Listed here are the density of states near the Fermi level and work function of 6 single layers, each value calculated with PBEsol in GPAW. The crystal structures come from an earlier relaxation with LDA.

| crystal | DOS within 0.2 eV of the Fermi level (states/eV per atom) | work function (eV) |
|---|---|---|
| TiClO | 0.467 | 5.1 |
| HfPtSe10 | 0.361 | 5.3 |
| TaVSnS6 | 0.532 | 5.6 |
| NiClO | 0.740 | 5.8 |
| TaVPdS6 | 0.596 | 5.4 |
| TaVPtS6 | 0.518 | 5.3 |

The work function of NiClO, 5.8 eV, is the largest in the table, and that of TiClO, 5.1 eV, is the smallest. As a rule, the work function and the density of states near the Fermi level rise together in this table, though not in every case. I note HfPtSe10 and TiClO as one departure from the rule. The work function of HfPtSe10 (5.3 eV) is larger than that of TiClO (5.1 eV), and still its density of states near the Fermi level, 0.361 states/eV per atom, is lower than 0.467 states/eV per atom.